## Calculated mean nearest-neighbour distance and density of crystals of space group P-3m1

We calculated the mean nearest-neighbour distance and density of 15 crystals of space group P-3m1 with PBE in the unnamed code, and the table summarizes the results. The mean atomic mass in the table is not a result of the calculations. It follows directly from the formula.

| crystal | mean nearest-neighbour distance (Å) | mean atomic mass (u) | density (g/cm³) |
|---|---|---|---|
| SiGeO4 | 1.661 | 27 | 2.370 |
| Cr2NiO3 | 2.099 | 35 | 5.898 |
| MgCu2SiS4 | 2.209 | 38 | 3.293 |
| CaBe2As2 | 2.455 | 42 | 3.885 |
| Rb2SnF6 | 2.232 | 45 | 4.055 |
| NbSn2O6 | 2.161 | 47 | 6.963 |
| Ba3MgNb2O9 | 2.178 | 51 | 6.060 |
| Ge2C | 2.041 | 52 | 5.502 |
| Zn4HgSnS6 | 2.578 | 64 | 5.723 |
| Mn3Ga2Co6Sb | 2.469 | 65 | 8.770 |
| CoNiAs2 | 2.419 | 67 | 7.856 |
| Ca3LaSn2 | 3.292 | 83 | 4.410 |
| SrCd2As2 | 2.843 | 92 | 5.808 |
| TiAu | 2.793 | 122 | 11.443 |
| WMo2 | 2.742 | 125 | 13.069 |

Crystals with a larger mean nearest-neighbour distance mostly have a higher mean atomic mass as well, though this is a tendency and not a strict rule. MgCu2SiS4 and Ge2C go against this trend. MgCu2SiS4 has the larger mean nearest-neighbour distance of the two (2.209 Å against 2.041 Å), yet its mean atomic mass (38 u) is lower than that of Ge2C (52 u). Looking at the mean nearest-neighbour distance column, the largest value is 3.292 Å for Ca3LaSn2 and the smallest is 1.661 Å for SiGeO4.